**Table of minimum direct gaps for crystals that contain bismuth**

The following table summarises minimum direct gaps for 14 crystals that contain bismuth. The values were computed in VASP 6.6.1 at the B3LYP level. The crystal structures had been relaxed beforehand with PBEsol. Mean atomic masses were determined from the formulae and are not outputs of the calculations.

```
crystal     structure  minimum direct gap (eV)  mean atomic mass (u)
BiSbTe2S           Pm                     1.10                 123.6
BiSbTe2Se          C2                     1.45                 133.0
CaMg2Bi2        P-3m1                     1.72                 101.3
RbBiTe2          R-3m                     2.27                 137.4
RbBiSe2          R-3m                     2.52                 113.1
RbBiS2           R-3m                     2.87                  89.6
NbPb2BiO6        Pmm2                     3.06                  81.2
Cs2CuBiBr6      Fm-3m                     3.14                 101.8
BiSbO4         P2_1/c                     3.15                  65.8
ScAlBi2O6       P-6m2                     3.26                  58.6
Bi2O3            Pccn                     3.76                  93.2
MgTiBi2O6         R-3                     4.13                  58.6
AlGaBi2O6          R3                     4.84                  61.1
BiPO4          P2_1/c                     5.83                  50.7
```

The mean atomic mass and the minimum direct gap tend to move in opposite directions, a higher mean atomic mass usually being accompanied by a smaller minimum direct gap. One departure from this is found for RbBiTe2 compared with BiSbTe2S. The mean atomic mass is higher for RbBiTe2 (137.4 u against 123.6 u), but the minimum direct gap is larger (2.27 eV against 1.10 eV). Likewise, the tendency is not followed by RbBiSe2 and CaMg2Bi2. A higher mean atomic mass is found for RbBiSe2 than for CaMg2Bi2 (113.1 u and 101.3 u, respectively), while the minimum direct gap of RbBiSe2, at 2.52 eV, is larger than that of CaMg2Bi2, at 1.72 eV. With one element moved down its group and the rest kept, the minimum direct gap drops step by step (RbBiS2 2.87 eV, RbBiSe2 2.52 eV, RbBiTe2 2.27 eV). Among the 3 crystals that contain tellurium, the minimum direct gap averages 1.61 eV, against 3.48 eV among the others.